**Density of states near the Fermi level and Fermi velocity of crystals of two elements: calculated values**

Using Quantum ESPRESSO and r2SCAN, we determined the density of states near the Fermi level and Fermi velocity of 14 crystals of two elements. The table summarizes these results. The calculations were carried out on structures relaxed with PBE. The mean atomic mass in the table was obtained directly from the formula and not from the calculations.

```json
[
  {"crystal": "ZnAu", "structure": "CsCl type", "DOS within 0.2 eV of the Fermi level (states/eV per atom)": 0.233, "mean Fermi velocity (×10⁵ m/s)": 15.21, "mean atomic mass (u)": 131},
  {"crystal": "LiAu2", "structure": "CdI2 type", "DOS within 0.2 eV of the Fermi level (states/eV per atom)": 0.248, "mean Fermi velocity (×10⁵ m/s)": 12.38, "mean atomic mass (u)": 134},
  {"crystal": "AlAg", "structure": "C2/m", "DOS within 0.2 eV of the Fermi level (states/eV per atom)": 0.349, "mean Fermi velocity (×10⁵ m/s)": 9.89, "mean atomic mass (u)": 67},
  {"crystal": "NbW", "structure": "CsCl type", "DOS within 0.2 eV of the Fermi level (states/eV per atom)": 0.624, "mean Fermi velocity (×10⁵ m/s)": 7.70, "mean atomic mass (u)": 138},
  {"crystal": "NbMo", "structure": "Cmmm", "DOS within 0.2 eV of the Fermi level (states/eV per atom)": 0.620, "mean Fermi velocity (×10⁵ m/s)": 7.61, "mean atomic mass (u)": 94},
  {"crystal": "WP", "structure": "WC type", "DOS within 0.2 eV of the Fermi level (states/eV per atom)": 0.386, "mean Fermi velocity (×10⁵ m/s)": 6.68, "mean atomic mass (u)": 107},
  {"crystal": "TaC", "structure": "P6_3/mmc", "DOS within 0.2 eV of the Fermi level (states/eV per atom)": 0.419, "mean Fermi velocity (×10⁵ m/s)": 6.37, "mean atomic mass (u)": 96},
  {"crystal": "LaAg", "structure": "CsCl type", "DOS within 0.2 eV of the Fermi level (states/eV per atom)": 0.880, "mean Fermi velocity (×10⁵ m/s)": 5.21, "mean atomic mass (u)": 123},
  {"crystal": "CoRu", "structure": "R-3m", "DOS within 0.2 eV of the Fermi level (states/eV per atom)": 0.862, "mean Fermi velocity (×10⁵ m/s)": 4.83, "mean atomic mass (u)": 80},
  {"crystal": "TiRe", "structure": "Cmmm", "DOS within 0.2 eV of the Fermi level (states/eV per atom)": 0.933, "mean Fermi velocity (×10⁵ m/s)": 4.71, "mean atomic mass (u)": 117},
  {"crystal": "NiS", "structure": "NiAs type", "DOS within 0.2 eV of the Fermi level (states/eV per atom)": 0.631, "mean Fermi velocity (×10⁵ m/s)": 3.47, "mean atomic mass (u)": 45},
  {"crystal": "NbP", "structure": "WC type", "DOS within 0.2 eV of the Fermi level (states/eV per atom)": 0.205, "mean Fermi velocity (×10⁵ m/s)": 3.28, "mean atomic mass (u)": 62},
  {"crystal": "TiH", "structure": "P4_2/mmc", "DOS within 0.2 eV of the Fermi level (states/eV per atom)": 0.467, "mean Fermi velocity (×10⁵ m/s)": 2.85, "mean atomic mass (u)": 24},
  {"crystal": "TiS", "structure": "NiAs type", "DOS within 0.2 eV of the Fermi level (states/eV per atom)": 0.570, "mean Fermi velocity (×10⁵ m/s)": 2.78, "mean atomic mass (u)": 40}
]
```

In general, a higher Fermi velocity went together with a higher mean atomic mass, although not in every case. The tendency did not hold for AlAg compared with LaAg: with a higher Fermi velocity (9.89 ×10⁵ m/s against 5.21 ×10⁵ m/s), AlAg had a lower mean atomic mass, 67 u against 123 u. The extremes of the Fermi velocity were 15.21 ×10⁵ m/s for ZnAu and 2.78 ×10⁵ m/s for TiS. Averaged over the 3 crystals that contain titanium, the Fermi velocity was 3.45 ×10⁵ m/s. The remaining crystals averaged 7.51 ×10⁵ m/s.